**Calculated mean nearest-neighbour distance and formation energy for crystals that contain ruthenium**

For 12 crystals that contain ruthenium the calculated mean nearest-neighbour distance and formation energy are given below. The calculations used r2SCAN and were run in VASP 6.6.1.

| crystal | structure | mean nearest-neighbour distance (Å) | formation energy (eV/atom) |
|---|---|---|---|
| Ba2LaRuO6 | P-1 | 2.160 | -2.7084 |
| BaSrRu2O6 | P4/mmm | 2.145 | -2.0641 |
| Sc2FeRuO6 | C2/m | 1.956 | -2.0473 |
| KAlRu2O6 | Imm2 | 1.912 | -1.5937 |
| Al6NiPt3Ru2 | Cm | 2.568 | -0.9337 |
| Al6Co2NiRu3 | Cmmm | 2.513 | -0.6691 |
| RuSi | CsCl type | 2.526 | -0.6434 |
| NbRuSi | half-Heusler | 2.557 | -0.3550 |
| NiRuGe2 | Pmn2_1 | 2.405 | -0.2984 |
| TiTaNb2Ru8 | R3m | 2.673 | -0.0827 |
| TaRuBi | half-Heusler | 2.716 | -0.0587 |
| RhRu3 | Cu3Au type | 2.681 | 0.0825 |

The highest formation energy in the table belongs to RhRu3 (0.0825 eV/atom), the lowest to Ba2LaRuO6 (-2.7084 eV/atom). There is a tendency for mean nearest-neighbour distance and formation energy to go up together, with some exceptions. Al6NiPt3Ru2 and NiRuGe2 go against this tendency. Al6NiPt3Ru2 has the larger mean nearest-neighbour distance (2.568 Å against 2.405 Å), yet its formation energy is lower (-0.9337 eV/atom against -0.2984 eV/atom). The mean formation energy is -2.1034 eV/atom for the 4 crystals that contain oxygen and -0.3698 eV/atom for the rest.